### Point defects in crystals that contain selenium: maximum gap near the Fermi level and distance to the site's neighbours

The following table holds calculated values. It gives the maximum gap near the Fermi level and distance to the site's neighbours for 9 point defects in crystals that contain selenium. The calculations used PBEsol in Quantum ESPRESSO 7.5.

| crystal | crystal structure | defect | max. gap near the Fermi level (eV) | mean distance to neighbours (Å) |
|---|---|---|---|---|
| Cd3Te2Se | I-4m2 | 20% Cl | 0.447 | 2.82 |
| CdPbSeS | R3m | In-doped, cell of 28 atoms | 0.236 | 2.81 |
| Cd5Te4Se | R3m | Al-doped, cell of 30 atoms | 0.221 | 2.66 |
| CdSe | wurtzite | P-doped, cell of 36 atoms | 0.462 | 2.48 |
| Cd2SeS | P-4m2 | 6.25% Mn | 0.425 | 2.44 |
| Zn2Cd2SeS3 | Cm | Al-doped, cell of 32 atoms | 1.184 | 2.30 |
| VTl3Se4 | I-43m | 25% P | 0.466 | 2.30 |
| BeCd3SeS3 | R3m | Cl-doped, cell of 32 atoms | 1.235 | 2.20 |
| CdSeO3 | Pnma | 25% Sb | 2.015 | 1.94 |

The largest maximum gap near the Fermi level belongs to CdSeO3 with 25% Sb. The smallest maximum gap near the Fermi level belongs to Al-doped Cd5Te4Se. The table shows a tendency. The distance to the site's neighbours mostly falls as the maximum gap near the Fermi level grows. Cd3Te2Se with 20% Cl and Al-doped Cd5Te4Se go against this tendency. The maximum gap near the Fermi level of Cd3Te2Se with 20% Cl is larger, at 0.447 eV against 0.221 eV. Yet its distance to the site's neighbours is larger, at 2.82 Å against 2.66 Å.